## Crystals of the Cu3Au type: lattice parameter a and density

Calculations with LDA in VASP provided the lattice parameter a and density of the 9 crystals of the Cu3Au type in the table.

```
crystal  a (Å)  density (g/cm³)
HfRe3     3.96            19.65
Pd3Re     3.83            14.88
NbRu3     3.83            11.69
LaPb3     4.84            11.16
In3Se     4.62             7.15
Ti3Sn     4.07             6.47
Ti3Nb     4.03             6.00
ZrH3      3.07             5.41
Mg3Hf     4.33             5.13
```

LaPb3 has the largest lattice parameter a of all entries, 4.84 Å, while ZrH3 has the smallest lattice parameter a, 3.07 Å. The lattice parameter a and the density show no systematic relation here. HfRe3 and Ti3Nb have nearly the same lattice parameter a (3.96 Å and 4.03 Å) but clearly different values of density (19.65 g/cm³ and 6.00 g/cm³).